Calculation of density of states near the Fermi level and distance to the site's neighbours for point defects in crystals that contain nickel

For 17 point defects in crystals that contain nickel, the density of states near the Fermi level and distance to the site's neighbours were calculated with r2SCAN using VASP, and the values are given below.

\begin{tabular}{lrrrr}
\hline
crystal & crystal structure & defect & DOS within 0.4 eV of the Fermi level (states/eV per atom) & mean distance to neighbours (Å) \\
\hline
Ni3S4 & Fd-3m & Cu-doped, cell of 28 atoms & 0.588 & 2.2378 \\
NiSi2 & fluorite & Ge-doped, cell of 24 atoms & 0.265 & 2.3819 \\
Al6Ni5Rh & P4/mmm & 16.7\% Si & 0.335 & 2.3960 \\
NiSi & P2\_13 & 6.25\% Ga & 0.309 & 2.4605 \\
TiCoNiSi6 & P3m1 & 16.7\% Ga & 0.333 & 2.5811 \\
La2MgNi2 & P4/mbm & 25\% Zn & 0.755 & 2.5945 \\
ZrAlNi & P-62m & 16.7\% Au & 0.617 & 2.6045 \\
Fe3Ni5Pt4 & Pmmm & 12.5\% Zn & 0.622 & 2.6139 \\
Ti5NiPd2Si8 & Pm & 10\% Ta & 0.430 & 2.6179 \\
ZrNi3 & P6\_3/mmc & 25\% Hf & 0.327 & 2.6489 \\
NiSbS & P2\_13 & 12.5\% Pb & 0.454 & 2.6538 \\
Ni3PtSi4 & Pm & 16.7\% Au & 0.291 & 2.6553 \\
NiCu9 & P-6m2 & 11.1\% Ag & 0.424 & 2.6716 \\
Ni3Sn3Bi & Cm & 16.7\% Cu & 0.408 & 2.7354 \\
Al6Ni3PtRu2 & P4/mmm & 16.7\% Ge & 0.399 & 2.8019 \\
NiCu3Ag2Sn2 & Amm2 & 25\% Bi & 0.363 & 2.9283 \\
Hf6NiSb2 & P-62m & 16.7\% Bi & 0.562 & 3.0067 \\
\hline
\end{tabular}

The smallest distance to the site's neighbours was calculated for Cu-doped Ni3S4 and the largest for Hf6NiSb2 with 16.7% Bi, with values of 2.2378 Å and 3.0067 Å respectively. The values show no evident connection between the density of states near the Fermi level and the distance to the site's neighbours.